We calculate the band gaps of 12 crystals of three elements with HSE06, running VASP, and collect the results in this table. Before these calculations, we relax all crystal structures with r2SCAN. The calculations do not produce the mean atomic mass. We compute it from the formula.

| crystal | mean atomic mass (u) | band gap (eV) |
|---|---|---|
| YPtBi (half-Heusler) | 164 | 0.00 |
| AlCuPd2 (Heusler) | 76 | 0.00 |
| BaPt2B2 (I4/mmm) | 110 | 0.00 |
| Ca3Te2Se (P-6m2) | 76 | 2.45 |
| AlGaSe2 (I4/mcm) | 64 | 0.61 |
| ZnCd3S4 (I-42m) | 66 | 2.35 |
| Ga2AsN (R3m) | 57 | 0.00 |
| CdSnO3 (R3m) | 56 | 1.03 |
| BaNbO3 (cubic perovskite) | 56 | 0.00 |
| Pb5Se3S2 (C2/m) | 134 | 0.87 |
| LuAgSe2 (P2_12_12_1) | 110 | 2.11 |
| K3LiO2 (Pn-3m) | 26 | 2.96 |

The mean atomic mass varies without any clear dependence on the band gap.